# Summary of elastic constant C12, elastic constant C44, volume per atom and density for crystals that contain hafnium

This table holds calculated elastic constant C12, elastic constant C44, volume per atom and density for 11 crystals that contain hafnium, obtained with PET-OMat-S in UPET.

| crystal | structure | C12 (GPa) | C44 (GPa) | volume per atom (Å³) | density (g/cm³) |
|---|---|---|---|---|---|
| Hf2AgSb3 | P-4m2 | 79.70 | 30.13 | 22.99 | 9.992 |
| SrHfBi6 | P4/mmm | 42.66 | 12.46 | 30.64 | 10.296 |
| HfTa2Nb2N5 | R3m | 203.09 | 152.92 | 11.09 | 11.921 |
| Hf3Ti2Ge3 | P6_3/mcm | 118.61 | 73.05 | 17.76 | 9.924 |
| HfFe4W | P6_3mc | 83.61 | 60.72 | 12.99 | 12.481 |
| HfGeO4 | I-4m2 | 101.56 | 46.64 | 12.61 | 6.917 |
| HfC5N8 | I-4 | 163.55 | 47.66 | 9.13 | 4.556 |
| Hf2Ti2NbN5 | I4mm | 210.35 | 85.22 | 10.85 | 9.424 |
| HfVF6 | Fm-3m | 9.84 | 12.96 | 17.46 | 4.083 |
| HfVN2 | P-6 | 200.86 | 125.51 | 11.00 | 9.718 |
| HfCo4Mo | F-43m | 130.85 | 87.44 | 12.73 | 11.095 |

HfTa2Nb2N5 had the highest elastic constant C44, 152.92 GPa, and SrHfBi6 the lowest, 12.46 GPa. Crystals with a higher elastic constant C44 mostly had a higher elastic constant C12 as well. This did not hold for Hf3Ti2Ge3 and HfC5N8. Hf3Ti2Ge3 had a higher elastic constant C44 (73.05 GPa, against 47.66 GPa for HfC5N8), and yet its elastic constant C12 was lower: 118.61 GPa against 163.55 GPa. HfVN2 and Hf2Ti2NbN5 likewise departed from the tendency. With 125.51 GPa, HfVN2 had a higher elastic constant C44 than Hf2Ti2NbN5, which had 85.22 GPa, but the elastic constant C12 of HfVN2 (200.86 GPa) was lower than that of Hf2Ti2NbN5 (210.35 GPa). Averaged over the 4 crystals that contain nitrogen, the elastic constant C44 was 102.83 GPa, compared with 46.20 GPa for the others.